# Lattice parameter a and band gap across crystals of the CdI2 type

I ran r2SCAN+rVV10 calculations in the unnamed code on 12 crystals of the CdI2 type, and the table below collects their lattice parameter a and band gap.

```
crystal   a (Å)  band gap (eV)
SiO2     2.6702          7.208
NiO2     2.7718          1.264
CoBr2    3.7194          1.463
MgCl2    3.6221          6.330
CoCl2    3.5261          1.498
SnCl2    4.2351          2.226
CoI2     4.0120          0.938
CdI2     4.2461          2.767
ZrS2     3.6743          1.168
PtO2     3.1220          1.665
SnS2     3.6608          1.735
SiS2     3.2812          1.704
```

CdI2 has the largest lattice parameter a here (4.2461 Å), while SiO2 has the smallest (2.6702 Å). In this table, the band gap and the lattice parameter a show no clear relation.